Maximum shift of a host atom and defect formation energy calculated for point defects in crystals that contain molybdenum

Below are the calculated maximum shift of a host atom and defect formation energy of 11 point defects in crystals that contain molybdenum. All values come from PBE calculations in the unnamed code.

```
crystal	crystal structure	defect	max. shift of a host atom (Å)	defect formation energy (eV)
W2MoN3	R32	W vacancy, cell of 23 atoms	0.07	-2.1
NbMoN2	Pmm2	Nb-on-Mo antisite, cell of 32 atoms	0.02	-1.7
TaMoN2	P-3m1	Ta-on-Mo antisite (site 1 of 2), cell of 32 atoms	0.02	-1.1
NbAl10Mo	R-3	Mo-on-Al antisite (next to 9 Al and 3 Nb), cell of 48 atoms	0.06	0.3
CuAg2Mo2	I4mm	Ag-on-Cu antisite, cell of 25 atoms	0.07	0.5
MoTe2	–	Te vacancy (site 2 of 2), sheet, cell of 35 atoms	0.14	1.7
WMoO6	P4mm	O vacancy (next to 1 W), cell of 31 atoms	0.52	3.1
MoSiGe	Pmn2_1	Ge vacancy (10-fold site), cell of 23 atoms	0.08	3.2
TiCrMo2B4	Amm2	Mo vacancy, cell of 23 atoms	0.07	3.4
MoSi3C4	Cm	C-on-Si antisite (site 5 of 6), cell of 32 atoms	0.28	4.2
MoC	WC type	Mo vacancy, cell of 35 atoms	0.13	5.9
```

In general, the maximum shift of a host atom is larger where the defect formation energy is higher. The Mo vacancy in TiCrMo2B4 and the Te vacancy in MoTe2 run against this tendency. The defect formation energy is 3.4 eV for the Mo vacancy in TiCrMo2B4 and 1.7 eV for the Te vacancy in MoTe2, but the maximum shift of a host atom of the Mo vacancy in TiCrMo2B4, 0.07 Å, is smaller than that of the Te vacancy in MoTe2, 0.14 Å.

The defects are neutral, and their energies refer to atoms exchanged with the pure elements.